The mean nearest-neighbour distance and surface energy of films with (11-20) faces

Using MACE at the MACE-MPA-0 level, we have calculated the mean nearest-neighbour distance and surface energy of 10 films with (11-20) faces, and the table below sets them side by side.

```json
[
  {"crystal": "WSiN2(11-20)", "crystal structure": "P3m1", "film": "5.8 Å", "mean nearest-neighbour distance (Å)": 1.814, "surface energy (J/m²)": 1.831},
  {"crystal": "TiO(11-20)", "crystal structure": "WC type", "film": "5.6 Å", "mean nearest-neighbour distance (Å)": 2.032, "surface energy (J/m²)": 1.431},
  {"crystal": "Al2O3(11-20)", "crystal structure": "R3m", "film": "10.6 Å", "mean nearest-neighbour distance (Å)": 1.818, "surface energy (J/m²)": 1.368},
  {"crystal": "YScO3(11-20)", "crystal structure": "P3m1", "film": "5.3 Å", "mean nearest-neighbour distance (Å)": 2.064, "surface energy (J/m²)": 1.322},
  {"crystal": "AlGaCu2O4(11-20)", "crystal structure": "P-3m1", "film": "5.9 Å", "mean nearest-neighbour distance (Å)": 1.846, "surface energy (J/m²)": 0.962},
  {"crystal": "Si2Ge2SnC(11-20)", "crystal structure": "P3m1", "film": "7.6 Å", "mean nearest-neighbour distance (Å)": 2.164, "surface energy (J/m²)": 0.896},
  {"crystal": "SrTa2O6(11-20)", "crystal structure": "P-31m", "film": "10.6 Å", "mean nearest-neighbour distance (Å)": 1.996, "surface energy (J/m²)": 0.849},
  {"crystal": "BaSrO2(11-20)", "crystal structure": "P-6m2", "film": "5.5 Å", "mean nearest-neighbour distance (Å)": 2.431, "surface energy (J/m²)": 0.755},
  {"crystal": "GaInSbAs(11-20)", "crystal structure": "P3m1", "film": "8.7 Å", "mean nearest-neighbour distance (Å)": 2.560, "surface energy (J/m²)": 0.398},
  {"crystal": "Cs2O(11-20)", "crystal structure": "R-3m", "film": "10.6 Å", "mean nearest-neighbour distance (Å)": 2.700, "surface energy (J/m²)": 0.182}
]
```

The surface energy is highest for WSiN2(11-20), where it reaches 1.831 J/m², and lowest for Cs2O(11-20), where it comes to 0.182 J/m². We can see a general tendency here: where the mean nearest-neighbour distance is larger, the surface energy is mostly lower. TiO(11-20) is one case that doesn't fit. Its mean nearest-neighbour distance of 2.032 Å is larger than the 1.846 Å of AlGaCu2O4(11-20). Its surface energy of 1.431 J/m² is higher than the 0.962 J/m² of AlGaCu2O4(11-20). Compare WSiN2(11-20) with AlGaCu2O4(11-20): their mean nearest-neighbour distance is almost the same, 1.814 Å against 1.846 Å, while their surface energy stands well apart, 1.831 J/m² against 0.962 J/m².